The table lists the density, formation energy and mean nearest-neighbour distance of 14 crystals that contain oxygen. All values were calculated with SevenNet-l3i5 in SevenNet 0.13.0.

| crystal | density (g/cm³) | formation energy (eV/atom) | mean nearest-neighbour distance (Å) |
|---|---|---|---|
| LaGaAu2O4 (C2/m) | 8.58 | -1.5588 | 2.0591 |
| YTaO4 (P2/c) | 7.28 | -3.2548 | 1.9929 |
| ZrAl2PbO6 (I-42m) | 7.03 | -2.5300 | 2.0153 |
| KGdRu2O6 (P4/mmm) | 6.64 | -1.6063 | 2.1232 |
| SrRuO3 (cubic perovskite) | 6.21 | -1.7303 | 2.1575 |
| ZrO2 (P4_2/nmc) | 5.81 | -3.3066 | 2.0952 |
| SrCaRu2O6 (P4/mmm) | 5.71 | -1.6917 | 2.1325 |
| Zr3TiO8 (I4/mmm) | 5.71 | -3.1250 | 2.1651 |
| LaY2ScO6 (P3m1) | 5.47 | -3.3981 | 2.2685 |
| Zr2SiGeO8 (I-4) | 5.42 | -2.7540 | 1.8032 |
| ZrHfSi2O8 (P2) | 5.41 | -2.8686 | 1.7943 |
| YTiAl2O6 (I-42m) | 4.87 | -2.9261 | 1.9471 |
| HgSO4 (F-43m) | 3.12 | -0.8480 | 1.6062 |
| ZrSi3O8 (P3) | 2.21 | -2.8585 | 1.6545 |

In this table, the formation energy says little about the mean nearest-neighbour distance. The formation energy is highest for HgSO4 and lowest for LaY2ScO6. The values are -0.8480 eV/atom and -3.3981 eV/atom. Mean formation energy: -1.6761 eV/atom for the 3 crystals that contain ruthenium, -2.6753 eV/atom for the others. Some of these crystals exist only on paper. The calculations do not show which ones can be made.